# Crystals of three elements and their calculated maximum zone-centre phonon frequency without LO shift, formation energy and Young's modulus

What follows is a table of 10 crystals of three elements together with their maximum zone-centre phonon frequency without LO shift, formation energy and Young's modulus, each value calculated with PET-OMat-S in UPET.

```
crystal    structure  max. phonon at Γ, no LO shift (cm⁻¹)  formation energy (eV/atom)  Young's modulus (GPa)
TaSi5C6         P31m                                   809                       -0.08                 324.21
Ta2CrC2         R-3m                                   639                       -0.32                 321.05
Al5BP6            Cm                                   603                       -0.50                 137.84
Zr4CN3          C2/m                                   579                       -1.63                 353.94
Al2CuRu         Cmme                                   476                       -0.50                 152.85
In6AsP5         Pmm2                                   320                       -0.23                  77.27
Ti5Te2Se2       C2/m                                   293                       -0.88                 108.56
Ni2CuIr         Pmmm                                   247                        0.04                 230.40
AgPtMo2         Pmm2                                   222                        0.12                 173.23
Ga2Pd3Sb2       C2/m                                   205                       -0.42                  68.97
```

No clear connection between the maximum zone-centre phonon frequency without LO shift and the formation energy can be seen in these results. The highest formation energy in this set belongs to AgPtMo2 (0.12 eV/atom), and the lowest formation energy belongs to Zr4CN3 (-1.63 eV/atom).